## Table of formation energy, bulk modulus and transverse speed of sound for crystals of four elements

For 7 crystals of four elements, I calculated the formation energy, bulk modulus and transverse speed of sound with PET-OMat-S+D3(BJ) as implemented in UPET. The results are collected in the following table.

| crystal | structure | formation energy (eV/atom) | bulk modulus (GPa) | transverse speed of sound (km/s) |
|---|---|---|---|---|
| Al3Ga2InSb6 | C2 | −0.057 | 50.81 | 2.31 |
| Ga2In3Sb2As3 | R3m | −0.114 | 50.54 | 2.09 |
| ZnInCuSe3 | Cm | −0.459 | 60.42 | 1.99 |
| AlGa9In2N12 | P31m | −0.571 | 167.79 | 4.02 |
| YAlInN3 | P2_1 | −1.070 | 141.79 | 3.16 |
| ScGaInN3 | P3m1 | −0.686 | 193.45 | 3.77 |
| Zr3HfSi4S4 | I4mm | −1.381 | 132.41 | 4.19 |

Zr3HfSi4S4 has the highest transverse speed of sound in the table, at 4.19 km/s, while the lowest transverse speed of sound, 1.99 km/s, belongs to ZnInCuSe3. In general, the formation energy is lower where the transverse speed of sound is higher, though not in every case. For Al3Ga2InSb6 and ZnInCuSe3, the trend is reversed: Al3Ga2InSb6 has the higher transverse speed of sound of the two (2.31 km/s and 1.99 km/s), but the formation energy of Al3Ga2InSb6 (−0.057 eV/atom) is higher than that of ZnInCuSe3 (−0.459 eV/atom). The mean transverse speed of sound is 3.65 km/s among the 3 crystals that contain nitrogen and 2.65 km/s among the others.